Calculations with PBEsol in VASP provided the volume per atom and density of the 6 crystals of space group P-42_1m in the table. The mean atomic mass in the table is determined by the composition alone and is not an output of the calculations.

```
crystal     volume per atom (Å³)  density (g/cm³)  mean atomic mass (u)
TiSnO4                      11.3            5.649                 38.43
Sr2MgSi2O7                  13.8            3.693                 30.64
Sr2MgGe2O7                  14.7            4.285                 38.07
Ba2CoSi2O7                  15.2            4.578                 41.81
Sr2MgSn2O7                  16.5            4.603                 45.75
Sr2MgPb2O7                  17.3            5.821                 60.49
```

The mean atomic mass tends to increase with the volume per atom: crystals whose volume per atom is larger mostly have a higher mean atomic mass. Sr2MgSi2O7 and TiSnO4 do not follow this trend. Sr2MgSi2O7 has the larger volume per atom (13.8 Å³ against 11.3 Å³), but its mean atomic mass is lower (30.64 u against 38.43 u).

For Sr2MgSi2O7 13.8 Å³, Sr2MgGe2O7 14.7 Å³, Sr2MgSn2O7 16.5 Å³, Sr2MgPb2O7 17.3 Å³, the volume per atom grows with each step down the group of the exchanged element. Sr2MgPb2O7 has the largest volume per atom of all entries, 17.3 Å³, while TiSnO4 has the smallest volume per atom, 11.3 Å³.